Results for crystals of space group P4/mmm that contain oxygen, longitudinal speed of sound, elastic constant C13 and electronic permittivity

Here are longitudinal speed of sound, elastic constant C13 and electronic permittivity for 12 crystals of space group P4/mmm that contain oxygen. Every value was calculated with PBE, using VASP.

```
crystal    longitudinal speed of sound (km/s)  C13 (GPa)  electronic relative permittivity
TaAlPb2O6                                 5.7      111.6                             6.590
HfAl2PbO6                                 6.4      114.8                             6.269
ZrHfGe2O6                                 6.5       82.7                             8.355
Na2TaNbO6                                 7.8       71.2                             5.690
HfAl2GeO6                                 7.3      118.5                             6.946
ZrTiPb2O6                                 5.9      100.3                             7.492
Sr2ZrPbO6                                 6.0       67.9                             4.977
Ba2TiSnO6                                 6.5       89.8                             5.459
HfAl2SnO6                                 7.0      116.5                             6.788
Ba2ZrHfO6                                 6.3       80.6                             4.755
Ba2ZrSnO6                                 6.4       79.7                             4.696
LaLuGa2O6                                 6.2      111.4                             4.973
```

Na2TaNbO6 has the highest longitudinal speed of sound here (7.8 km/s), and TaAlPb2O6 the lowest (5.7 km/s). Comparing electronic permittivity with longitudinal speed of sound across the table, I don't see a clear pattern. The longitudinal speed of sound goes down steadily along HfAl2GeO6 7.3 km/s, HfAl2SnO6 7.0 km/s, HfAl2PbO6 6.4 km/s, as one element moves down its group. The 4 crystals that contain lead have a mean longitudinal speed of sound of 6.0 km/s, the others one of 6.8 km/s. These results say nothing about whether all the crystals can be made, and some of them exist only on paper.